### Point defects in crystals that contain vanadium: density of states near the Fermi level and change in volume per atom

Calculated values of density of states near the Fermi level and change in volume per atom are reported here for 11 point defects in crystals that contain vanadium. All calculations used PBE as implemented in CP2K.

| crystal | crystal structure | defect | DOS within 0.4 eV of the Fermi level (states/eV per atom) | change in volume (%) |
|---|---|---|---|---|
| VAl | P4/mmm | 25% Ga | 0.747 | −0.474 |
| TiVRuC | P-3m1 | 25% Ir | 0.720 | 0.082 |
| VN | NiAs type | 25% O | 0.560 | 1.571 |
| Ti2V2Si7Ge | C2 | 14.3% Cu | 0.529 | 1.026 |
| VC | rock salt | 25% Ti | 0.506 | 2.992 |
| VMoC | Cm | 12.5% Nb, +1% biaxial strain in the (11-20) plane | 0.505 | 0.832 |
| Nb3VN4 | P-6m2 | 25% C | 0.382 | 1.120 |
| TaVO4 | Cmmm | 25% Cl | 0.345 | 21.031 |
| NbV2WSi8 | Pmmm | Mn-doped, cell of 24 atoms | 0.332 | −1.263 |
| TaVN2 | P-6 | 16.7% Nb | 0.240 | 0.072 |
| V3Co4MoSi4 | P-43m | 25% Ga | 0.088 | 1.348 |

The highest density of states near the Fermi level in the table belongs to VAl with 25% Ga (0.747 states/eV per atom), the lowest to V3Co4MoSi4 with 25% Ga (0.088 states/eV per atom). No clear relation between density of states near the Fermi level and change in volume per atom is seen in this table.